### Table of outward shift of the neighbours and defect formation energy for point defects in crystals that contain oxygen

For 13 point defects in crystals that contain oxygen, the outward shift of the neighbours and defect formation energy were calculated with MACE-MPA-0 using MACE. The results are given in the table below.

```json
[
  {"crystal": "Li2TiSiO5", "crystal structure": "P4/nmm", "defect": "Si vacancy, cell of 35 atoms", "mean outward shift of neighbours (Å)": 0.257, "defect formation energy (eV)": 14.1},
  {"crystal": "MgZn3O4", "crystal structure": "Pm", "defect": "Zn-on-Mg antisite, cell of 32 atoms", "mean outward shift of neighbours (Å)": 0.018, "defect formation energy (eV)": 2.4},
  {"crystal": "ZrHf2TiO8", "crystal structure": "Pm", "defect": "Hf vacancy (site 2 of 2), cell of 23 atoms", "mean outward shift of neighbours (Å)": 0.143, "defect formation energy (eV)": 13.3},
  {"crystal": "La3YO6", "crystal structure": "P3m1", "defect": "O vacancy (site 6 of 6), cell of 29 atoms", "mean outward shift of neighbours (Å)": -0.025, "defect formation energy (eV)": 5.7},
  {"crystal": "Ba2TiTaO6", "crystal structure": "P4/mmm", "defect": "O vacancy (next to 1 Ta and 1 Ti), cell of 29 atoms", "mean outward shift of neighbours (Å)": 0.044, "defect formation energy (eV)": 6.4},
  {"crystal": "AlCuO2", "crystal structure": "P6_3/mmc", "defect": "Cu-on-Al antisite, cell of 32 atoms", "mean outward shift of neighbours (Å)": 0.091, "defect formation energy (eV)": 6.4},
  {"crystal": "ZnGa2O4", "crystal structure": "spinel", "defect": "Ga vacancy, cell of 27 atoms", "mean outward shift of neighbours (Å)": 0.185, "defect formation energy (eV)": 8.9},
  {"crystal": "Ba2ZrTaO6", "crystal structure": "P4/mmm", "defect": "Ba vacancy, cell of 29 atoms", "mean outward shift of neighbours (Å)": 0.071, "defect formation energy (eV)": 1.1},
  {"crystal": "LiTaO3", "crystal structure": "R-3", "defect": "Li vacancy, cell of 39 atoms", "mean outward shift of neighbours (Å)": 0.086, "defect formation energy (eV)": 4.1},
  {"crystal": "SrTiO3", "crystal structure": "I4/mcm", "defect": "Ti vacancy, cell of 39 atoms", "mean outward shift of neighbours (Å)": 0.089, "defect formation energy (eV)": 14.4},
  {"crystal": "GeSn3O8", "crystal structure": "Cmmm", "defect": "Sn vacancy (site 2 of 2), cell of 23 atoms", "mean outward shift of neighbours (Å)": 0.105, "defect formation energy (eV)": 11.3},
  {"crystal": "RbLaRu2O6", "crystal structure": "P4/mmm", "defect": "O vacancy (site 3 of 3), cell of 29 atoms", "mean outward shift of neighbours (Å)": 0.042, "defect formation energy (eV)": 3.7},
  {"crystal": "Sr2MgReO6", "crystal structure": "Fm-3m", "defect": "Mg vacancy, cell of 39 atoms", "mean outward shift of neighbours (Å)": 0.072, "defect formation energy (eV)": 3.9}
]
```

The outward shift of the neighbours was largest for the Si vacancy in Li2TiSiO5 (0.257 Å) and smallest for the O vacancy in La3YO6 (-0.025 Å). The outward shift of the neighbours tended to be larger where the defect formation energy was higher, with some exceptions. For the O vacancy in La3YO6 and the Ba vacancy in Ba2ZrTaO6, the relation was reversed: the O vacancy in La3YO6 had the higher defect formation energy (5.7 eV, compared with 1.1 eV), yet its outward shift of the neighbours (-0.025 Å) was smaller than that of the Ba vacancy in Ba2ZrTaO6 (0.071 Å). The defects carried no charge, and the pure elements served as the reference for exchanged atoms in their energies.